A look at crystals that contain oxygen through their volume per atom and density

Using Quantum ESPRESSO and the PBEsol+U method, we computed the volume per atom and density for 10 crystals that contain oxygen, and the table gathers them in one place. One column is different in kind: the mean atomic mass is simply worked out from the formula of each crystal.

| crystal | volume per atom (Å³) | density (g/cm³) | mean atomic mass (u) |
|---|---|---|---|
| HfTiPb2O6 (P4mm) | 13.3 | 9.231 | 73.7 |
| PbTiO3 (cubic perovskite) | 12.1 | 8.299 | 60.6 |
| InGaZnO4 (R3m) | 11.7 | 6.384 | 44.8 |
| SrLaNbZnO6 (F-43m) | 12.6 | 6.335 | 48.1 |
| BaTiO3 (P4mm) | 12.8 | 6.069 | 46.6 |
| MgZnO2 (P4/mmm) | 9.6 | 5.278 | 30.4 |
| CrFeO3 (R3c) | 9.9 | 5.215 | 31.2 |
| Mg4ZnO5 (I4/m) | 9.4 | 4.271 | 24.3 |
| LiNiClO6 (P312) | 9.5 | 3.841 | 21.9 |
| Ti2SnO6 (C222) | 21.1 | 2.711 | 34.5 |

No crystal here exceeds HfTiPb2O6 in density, which reaches 9.231 g/cm³, and none falls below Ti2SnO6, at 2.711 g/cm³. There is a general tendency in the table for a higher mean atomic mass to go along with a higher density. One exception is Ti2SnO6. Its mean atomic mass of 34.5 u is higher than the 30.4 u of MgZnO2, but its density, at 2.711 g/cm³, is lower than that of MgZnO2, at 5.278 g/cm³. Of the two, Ti2SnO6 is the less dense even though its atoms are heavier. The explanation lies entirely in the space they occupy: 21.1 Å³ per atom in Ti2SnO6, against 9.6 Å³ in MgZnO2.